Crystals that contain copper: minimum direct gaps

The numbers in this table are calculated, not measured: minimum direct gaps for 8 crystals that contain copper, from HSE06 runs in VASP. Before these calculations, all structures had been relaxed with PBEsol. The mean atomic mass doesn't depend on the calculations at all. It follows from the formula.

<table>
<tr><th>crystal</th><th>structure</th><th>minimum direct gap (eV)</th><th>mean atomic mass (u)</th></tr>
<tr><td>ScAlCu2O4</td><td>P-3m1</td><td>3.653</td><td>33</td></tr>
<tr><td>Na2CuP</td><td>Cmcm</td><td>1.466</td><td>35</td></tr>
<tr><td>AlCuO2</td><td>R-3m</td><td>3.974</td><td>31</td></tr>
<tr><td>NaCuHgTe2</td><td>P-4m2</td><td>0.568</td><td>108</td></tr>
<tr><td>InCuO2</td><td>R-3m</td><td>2.635</td><td>53</td></tr>
<tr><td>GaCuO2</td><td>R-3m</td><td>3.811</td><td>41</td></tr>
<tr><td>Cu2ZnSnS4</td><td>I-4</td><td>1.317</td><td>55</td></tr>
<tr><td>NaCu3O2</td><td>R-3m</td><td>2.727</td><td>41</td></tr>
</table>

The minimum direct gap of AlCuO2 is largest in the table at 3.974 eV, while that of NaCuHgTe2 is smallest at 0.568 eV. Roughly speaking, mean atomic mass runs against minimum direct gap: a larger minimum direct gap mostly goes with a lower mean atomic mass. Not every pair follows it. For GaCuO2 the minimum direct gap is 3.811 eV and for Na2CuP it is 1.466 eV, but the mean atomic mass of GaCuO2 (41 u) is higher than that of Na2CuP (35 u). The minimum direct gap drops steadily down the group: AlCuO2 3.974 eV, GaCuO2 3.811 eV, InCuO2 2.635 eV. Mean minimum direct gap: 3.360 eV for the 5 crystals that contain oxygen, 1.117 eV for all others. Whether all of these crystals can be made is not something these calculations tell us, and some of them exist only on paper.